# Notes on point defects in crystals that contain silver: density of states near the Fermi level and substitution energy

Here are 6 point defects in crystals that contain silver. For each one we give the density of states near the Fermi level and substitution energy, calculated with PBE in CP2K.

| crystal | crystal structure | defect | DOS within 0.4 eV of the Fermi level (states/eV per atom) | substitution energy (eV) |
|---|---|---|---|---|
| Mg2CuAgSb2 | R3m | Cd-doped, cell of 24 atoms | 0.19 | 0.62 |
| AgInTe2 | R3m | Mg-doped, cell of 28 atoms | 0.22 | -1.19 |
| SrAg2Si2 | I4/mmm | Ge-doped, cell of 25 atoms | 0.30 | -0.08 |
| Al3Ag | C2/m | Ge-doped, cell of 36 atoms | 0.35 | 0.44 |
| AlNiCuAg | F-43m | Ge-doped, cell of 32 atoms | 0.41 | 0.92 |
| AgOsS3 | R3c | Ir-doped, cell of 30 atoms | 0.68 | -0.39 |

In this table, the density of states near the Fermi level and the substitution energy show no clear relation. Ir-doped AgOsS3 has the highest density of states near the Fermi level in the table, at 0.68 states/eV per atom. Cd-doped Mg2CuAgSb2 has the lowest density of states near the Fermi level, at 0.19 states/eV per atom. The defect energies are for neutral defects, with atoms exchanged with the pure elements.